The table gives shear modulus, bulk modulus and volume per atom of 10 crystals of space group I4/mmm. These are calculated values, obtained with CHGNet 0.3.0 in the chgnet package.

| crystal | shear modulus (GPa) | bulk modulus (GPa) | volume per atom (Å³) |
|---|---|---|---|
| MoSi2 | 40.77 | 217.13 | 13.59 |
| Ba2HfO4 | 45.47 | 103.12 | 17.16 |
| Ba2ZrO4 | 44.22 | 100.03 | 17.57 |
| Ba2SnO4 | 39.89 | 90.51 | 17.09 |
| Ba2PbO4 | 31.95 | 85.47 | 18.46 |
| Bi2TeO2 | 7.82 | 70.85 | 20.97 |
| Ba2Fe2Se2Cl2O | 15.95 | 58.22 | 22.94 |
| Ba2Fe2Se2OF2 | 17.11 | 50.63 | 20.07 |
| Ba2Fe2H2Se2O | 17.96 | 49.95 | 19.37 |
| MnIn2F4 | 9.03 | 36.27 | 17.67 |

Crystals with a higher bulk modulus mostly have a higher shear modulus as well. An exception: Bi2TeO2 has a higher bulk modulus than Ba2Fe2H2Se2O (70.85 GPa, 49.95 GPa), but a lower shear modulus (7.82 GPa, 17.96 GPa). Ba2HfO4 has the highest shear modulus in the table, at 45.47 GPa. Bi2TeO2 has the lowest, at 7.82 GPa. Grouped by whether they contain selenium: mean shear modulus is 17.01 GPa for the 3 that do and 31.31 GPa for those that do not. The calculations say nothing about whether all these crystals can be made. Some exist only on paper.